Mean nearest-neighbour distance and surface energy in a set of films with (001) faces

Calculations with PET-MAD-S 1.6, performed in UPET, provide the mean nearest-neighbour distance and surface energy of the 7 films with (001) faces tabulated below.

| crystal | crystal structure | film | mean nearest-neighbour distance (Å) | surface energy (J/m²) |
|---|---|---|---|---|
| TiSiGe(001) | C2/c | 10.9 Å | 2.52 | 1.683 |
| HfMoSi(001) | Pnma | 8.1 Å | 2.57 | 2.690 |
| W(001) | Pm-3n | 3.1 Å | 2.44 | 3.623 |
| Zr(001) | fcc | 9.1 Å | 3.04 | 1.572 |
| ScSi(001) | Cmcm | 12.7 Å | 2.58 | 1.480 |
| Fe(001) | fcc | 15.3 Å | 2.36 | 3.621 |
| In(001) | fcc | 21.1 Å | 3.32 | 0.383 |

Among the entries, W(001) has the highest surface energy, at 3.623 J/m², and In(001) has the lowest surface energy, at 0.383 J/m². As a rule, though not without exceptions, a higher surface energy is accompanied by a smaller mean nearest-neighbour distance. Against this tendency, HfMoSi(001) has a higher surface energy than TiSiGe(001) (2.690 J/m² and 1.683 J/m²) but a larger mean nearest-neighbour distance (2.57 Å and 2.52 Å).